Below are minimum optical phonon frequency and mean nearest-neighbour distance of 12 crystals of two elements. All values were calculated with PET-OMat-S in UPET.

\begin{tabular}{lrrr}
\hline
crystal & structure & min. optical phonon at Γ (cm⁻¹) & mean nearest-neighbour distance (Å) \\
\hline
CaTe & NiAs type & 80 & 3.22 \\
MnPd & P4/mmm & 184 & 2.71 \\
Au3Pb & Fm-3m & 62 & 3.00 \\
CoRu & P4/nmm & 146 & 2.52 \\
MoC2 & P6\_222 & -528 & 1.96 \\
AgMo3 & P4/mmm & 130 & 2.72 \\
CoCu7 & Pmmm & 59 & 2.52 \\
Nb4Te3 & R-3m & -42 & 2.84 \\
V2Te3 & R-3 & -37 & 2.76 \\
Mg2Pt & antifluorite & 188 & 2.72 \\
W6Mo & Fmmm & 57 & 2.75 \\
PtTe & WC type & 60 & 2.83 \\
\hline
\end{tabular}

Here the mean nearest-neighbour distance says little about the minimum optical phonon frequency. Mean nearest-neighbour distance ranges from 1.96 Å for MoC2 to 3.22 Å for CaTe.

Where the table shows a negative frequency, the mode is imaginary. The structure in this form is then not stable.